## Table of work function and density of states near the Fermi level for films that contain tin

This data set lists the work function and density of states near the Fermi level of 10 films that contain tin. All values were calculated with r2SCAN in the unnamed code.

\begin{tabular}{lrrrr}
\hline
crystal & crystal structure & film & work function (eV) & DOS within 0.2 eV of the Fermi level (states/eV per atom) \\
\hline
Ti3Sn(10-11) & P6\_3/mmc & 6.9 Å & 3.483 & 1.32 \\
ZrHfSn(10-10) & P-62m & 20.0 Å & 3.851 & 0.68 \\
Hf5In4Sn6(0001) & – & 13 Å, In at the surface & 3.870 & 0.58 \\
LaNiSnH2(11-20) & P6\_3/mmc & 4.4 Å & 3.985 & 0.60 \\
SiSn2Pb(010) & P2\_1/m & 4.4 Å & 4.169 & 0.43 \\
Hf5Sn6Sb4(0001) & – & 13 Å, Sb at the surface & 4.183 & 0.63 \\
PtSn4(001) & Ccce & 12.8 Å & 4.355 & 0.43 \\
TaSn2(101) & I4/mcm & 10.8 Å & 4.362 & 0.52 \\
Nb3Si3SnAs2(100) & – & 10 Å, Sn at the surface & 4.421 & 0.46 \\
CuAuPdSn2(11-20) & P3m1 & 6.7 Å & 4.488 & 0.43 \\
\hline
\end{tabular}

Crystals with a larger work function generally have a lower density of states near the Fermi level, although the pattern is not without exceptions. One counter-example is TaSn2(101), whose work function of 4.362 eV is larger than the 4.169 eV of SiSn2Pb(010). Even so, its density of states near the Fermi level is higher, at 0.52 states/eV per atom compared with 0.43 states/eV per atom.